**The density and volume per atom of elemental crystals**

The table below gives the density and volume per atom of 9 elemental crystals. All values come from revPBE+D4 calculations carried out in GPAW 26.7.0.

| crystal | structure | density (g/cm³) | volume per atom (Å³) |
|---|---|---|---|
| Be | hcp | 1.90 | 7.9 |
| B | P4/mmm | 2.02 | 8.9 |
| Al | fcc | 2.85 | 15.7 |
| Ti | bcc | 4.66 | 17.1 |
| As | P6/mmm | 5.20 | 23.9 |
| Se | P3_121 | 5.63 | 23.3 |
| Ge | Imma | 6.61 | 18.2 |
| Cu | fcc | 9.30 | 11.3 |
| Bi | bcc | 11.59 | 29.9 |

- On the whole, the volume per atom grows with the density, although the trend admits exceptions.
- Compare Cu with As. The density of Cu is higher (9.30 g/cm³ against 5.20 g/cm³), while its volume per atom is smaller (11.3 Å³ against 23.9 Å³).
- A simple relation connects density with composition and structure. The mean atomic mass in u, divided by the volume per atom in Å³, gives the density once the result is multiplied by 1.6605 to convert it to g/cm³.
- For the volume per atom, Bi marks the upper end of the table at 29.9 Å³, and Be marks the lower end at 7.9 Å³.